Films with (110) faces compared by work function and density of states near the Fermi level

The table below lists the work function and density of states near the Fermi level of 11 films with (110) faces, as calculated with WC in GPAW. Relaxation of the crystal structures had been carried out beforehand with PBE.

```
crystal         crystal structure                     film  work function (eV)  DOS within 0.2 eV of the Fermi level (states/eV per atom)
TiAl(110)                       –  10 Å, Al at the surface               4.072                                                        0.9
FeN(110)              zinc blende                   10.5 Å               5.052                                                        0.7
Ta2W3(110)                      –  11 Å, Ta at the surface               4.928                                                        0.6
ZnAu(110)               CsCl type                    6.7 Å               4.767                                                        0.4
MoSiGe(110)                  I4mm                    6.9 Å               4.301                                                        0.7
RuSi(110)               CsCl type                   12.5 Å               4.997                                                        0.3
TiC(110)                rock salt                   12.3 Å               3.946                                                        0.4
Mg2Zn(110)                   C2/c                    8.6 Å               3.546                                                        0.5
Ti5Al3Ge2(110)                  –  10 Å, Ge at the surface               3.713                                                        0.8
W(110)                          –   11 Å, W at the surface               4.860                                                        0.7
Al2CoRh(110)               P4/mmm                    8.3 Å               4.925                                                        0.5
```

Of all entries, the density of states near the Fermi level is highest for TiAl(110) and lowest for RuSi(110), the values being 0.9 states/eV per atom and 0.3 states/eV per atom respectively. Within this table, the work function and the density of states near the Fermi level show no clear relation to each other. The work function hardly distinguishes FeN(110) (5.052 eV) from RuSi(110) (4.997 eV), whereas the density of states near the Fermi level does, being 0.7 states/eV per atom for the former and 0.3 states/eV per atom for the latter.